Maximum zone-centre phonon frequency without LO shift, band gap, mean nearest-neighbour distance and density for a set of crystals that contain cadmium

For 6 crystals that contain cadmium, maximum zone-centre phonon frequency without LO shift, band gap, mean nearest-neighbour distance and density were computed at the rev-vdW-DF2 level using VASP and are summarized in the table.

```
crystal,"max. phonon at Γ, no LO shift (cm⁻¹)",band gap (eV),mean nearest-neighbour distance (Å),density (g/cm³)
CdPbBr4 (P2/m),145.82,2.57,2.86,5.51
CdGeSe (P3m1),158.32,0.00,2.80,6.24
CdBr2 (R-3m),159.31,2.55,2.80,5.17
CdS (NiAs type),259.35,0.52,2.75,5.80
CdSnS2 (P4mm),283.15,0.00,2.64,5.01
CdCuO2 (P4/mmm),581.45,0.00,2.07,7.38
```

A larger mean nearest-neighbour distance is mostly accompanied by a larger band gap. CdGeSe deviates from this trend: its mean nearest-neighbour distance (2.80 Å) exceeds that of CdS (2.75 Å), yet its band gap (0.00 eV) is smaller than that of CdS (0.52 eV).